## Crystals of space group P2_1/c: band gap and mean nearest-neighbour distance

We calculated the band gap and mean nearest-neighbour distance of 12 crystals of space group P2_1/c. The method was PBE, and the program was CP2K. The column for mean atomic mass needs no calculation. The formula of each crystal determines it.

```
crystal    band gap (eV)  mean nearest-neighbour distance (Å)  mean atomic mass (u)
PdBi                0.00                                2.910                   158
Ca2ScVO6            0.00                                2.000                    27
RuSb4               0.00                                2.697                   118
NiPtAs4             0.00                                2.435                    92
ZrSe2               0.37                                2.671                    83
SnPTe3              0.45                                2.587                   106
WS3                 0.82                                2.232                    70
SnPSe3              1.24                                2.368                    77
SnPS3               1.68                                2.203                    49
YTaO4               2.81                                2.013                    56
SnPO3               3.81                                1.679                    40
CaLa2HfO6           4.83                                2.168                    59
```

The mean nearest-neighbour distance of PdBi is the largest in this set, at 2.910 Å. At the other end, SnPO3 has a mean nearest-neighbour distance of 1.679 Å. In this table, mean atomic mass and mean nearest-neighbour distance mostly rise together. A few crystals may depart from this. NiPtAs4 and ZrSe2 run against this trend. NiPtAs4 has the higher mean atomic mass (92 u against 83 u). Yet its mean nearest-neighbour distance is smaller, at 2.435 Å against 2.671 Å.

Measured band gaps are usually larger than those obtained with PBE.